For this screening we calculated the density of states near the Fermi level and change in volume per atom of 13 point defects in crystals that contain palladium using PBEsol as implemented in VASP 6.6.1, and the results are collected in the table.

```
crystal      crystal structure                                             defect  DOS within 0.4 eV of the Fermi level (states/eV per atom)  change in volume (%)
Pd2Si                    P-62m                                           11.1% Bi                                                      0.185                  4.22
PdPtIr2Si4                  Pm                                             25% In                                                      0.275                  8.00
NiPdSi                   P-62m                                           11.1% Ge                                                      0.279                  0.78
PdPt3Si4                Pmc2_1                                           8.33% Ga                                                      0.294                  0.65
NiPd2PtSi4                P4mm  12.5% Sb, −2.4% biaxial strain in the (001) plane                                                      0.299                  3.10
Cu3Pd                   P4/mmm    12.5% Au, −2% biaxial strain in the (001) plane                                                      0.315                  0.52
PdPb2                   I4/mcm                                           12.5% Pt                                                      0.452                  0.11
PdSb                 NiAs type                         Cd-doped, cell of 32 atoms                                                      0.457                 -0.49
LiGaPdCl6                P-31c                         Ge-doped, cell of 36 atoms                                                      0.459                  0.73
PdTe                 NiAs type                          S-doped, cell of 32 atoms                                                      0.523                 -1.43
TiPd2                   I4/mmm                         Ni-doped, cell of 27 atoms                                                      0.666                 -0.97
MnFeNi3Pd3                Pmmm                                           16.7% Li                                                      0.714                 -1.54
Fe3CoNi4Pd4               Pmm2                                           16.7% Mn                                                      0.881                  0.41
```

As a rule, though not without exceptions, a crystal with a higher density of states near the Fermi level in this table has a smaller change in volume per atom. An exception to this trend shows up with Fe3CoNi4Pd4 with 16.7% Mn and S-doped PdTe. Although Fe3CoNi4Pd4 with 16.7% Mn has the higher density of states near the Fermi level of the two (0.881 states/eV per atom against 0.523 states/eV per atom), its change in volume per atom is larger, at 0.41 % against -1.43 %.